**Table of band gaps for crystals that contain gallium**

This page collects the band gaps of 10 crystals that contain gallium, as calculated with HSE06@PBE in GPAW. Structures were not relaxed in these runs but taken from a prior relaxation with PBEsol. No calculation is needed for the mean atomic mass, which is fixed by the chemical formula.

| crystal | band gap (eV) | mean atomic mass (u) |
|---|---|---|
| GaAgSeS (Cc) | 1.607 | 72.2 |
| Al3GaSb3P (Cm) | 1.025 | 68.4 |
| Al2Ga3InAs4P2 (Pm) | 1.695 | 61.6 |
| Al2Ga2As3P (Pm) | 1.963 | 56.1 |
| Rb3GaO3 (C2/m) | 4.257 | 53.4 |
| YGaN2 (I-42d) | 3.702 | 46.7 |
| YGaN2 (P-4m2) | 1.568 | 46.7 |
| Al2GaAsP2 (I-4m2) | 2.199 | 43.4 |
| Al2Ga2SnO8 (C2/m) | 4.537 | 33.9 |
| Al7GaN8 (Pmm2) | 4.496 | 23.2 |

The mean atomic mass and the band gap run roughly against each other in this table, in that a higher mean atomic mass usually comes with a smaller band gap. Comparing Al2Ga2As3P and YGaN2 (P-4m2) shows an exception. The mean atomic mass is higher for Al2Ga2As3P (56.1 u) than for YGaN2 (P-4m2) (46.7 u). The band gap, however, is larger for Al2Ga2As3P (1.963 eV) than for YGaN2 (P-4m2) (1.568 eV). In this set, Al3GaSb3P has the smallest band gap, at 1.025 eV, and Al2Ga2SnO8 the largest band gap, at 4.537 eV.